Selenium-doped crystals that contain arsenic, calculated distance to the site's neighbours and change in volume per atom

For 14 selenium-doped crystals that contain arsenic we have calculated the distance to the site's neighbours and change in volume per atom with MACE-MPA-0, and the runs were done in MACE. The results are tabulated below.

| crystal | crystal structure | defect | mean distance to neighbours (Å) | change in volume (%) |
|---|---|---|---|---|
| BaAgAs | P6_3/mmc | Se-doped, cell of 24 atoms | 2.828 | 0.7 |
| Ga4As3P | Amm2 | Se-doped, cell of 32 atoms | 2.602 | 1.0 |
| AlGaInAs3 | P3m1 | Se-doped, cell of 24 atoms | 2.681 | -0.3 |
| ZnGeAs2 | I-42d | Se-doped, cell of 32 atoms | 2.592 | 0.6 |
| Sc2ZrAs2S2 | Pmmm | Se-doped, cell of 28 atoms | 2.745 | 0.7 |
| Al8As5P3 | Cm | Se-doped, cell of 32 atoms | 2.551 | -0.5 |
| AlTlAsP | Pmm2 | Se-doped, cell of 32 atoms | 2.713 | 1.0 |
| In7Sb2As5 | C2/m | Se-doped, cell of 28 atoms | 2.921 | -1.2 |
| AlIn2As3 | I-4m2 | Se-doped, cell of 30 atoms | 2.687 | 0.2 |
| Ca2Be4As3P | Cm | Se-doped, cell of 50 atoms | 2.471 | 0.0 |
| Ba2NaLiAs2 | P-62m | Se-doped, cell of 36 atoms | 3.360 | -0.1 |
| CdGeAs2 | I-42d | Se-doped, cell of 32 atoms | 2.688 | 0.6 |
| Al8Sb3As2P3 | P3m1 | Se-doped, cell of 48 atoms | 2.582 | 0.0 |
| Ga4SbAsP2 | R3m | Se-doped, cell of 32 atoms | 2.582 | 0.7 |

In this table there is no clear relation between distance to the site's neighbours and change in volume per atom.